**Crystals of space group R3 that contain oxygen: calculated lattice parameter a, elastic constant C11 and minimum optical phonon frequency**

For 10 crystals of space group R3 that contain oxygen, the table shows the lattice parameter a, elastic constant C11 and minimum optical phonon frequency. These were obtained from PBE calculations in the unnamed code.

```
crystal     a (Å)  C11 (GPa)  min. optical phonon at Γ (cm⁻¹)
Al3GaO6    4.8710     422.10                            203.2
LuAl3O6    5.0399     366.56                            150.4
VCr2AlO6   4.9843     364.08                            232.7
ScAlGa2O6  5.0657     346.39                            171.3
Mg2SiSnO6  5.0865     330.32                            187.9
Ti2AlCuO6  5.0539     326.09                             71.8
Mg2ZrSiO6  5.1139     325.67                            201.3
Mg2GeSnO6  5.1807     301.96                            194.9
Y2ScAlO6   5.4817     289.79                            151.9
LaGaIn2O6  5.5766     239.72                            113.1
```

Of all crystals in the table, Al3GaO6 has the highest elastic constant C11, at 422.10 GPa. The lowest elastic constant C11 belongs to LaGaIn2O6, at 239.72 GPa. Most crystals with a higher elastic constant C11 have a smaller lattice parameter a. The rule is not strict. Compare LuAl3O6 with VCr2AlO6. The elastic constant C11 is higher for LuAl3O6 (366.56 GPa) than for VCr2AlO6 (364.08 GPa). Still, the lattice parameter a of LuAl3O6 is larger, at 5.0399 Å against 4.9843 Å. Among the crystals, 6 contain aluminium. Their mean elastic constant C11 is 352.50 GPa, against 299.42 GPa for the rest.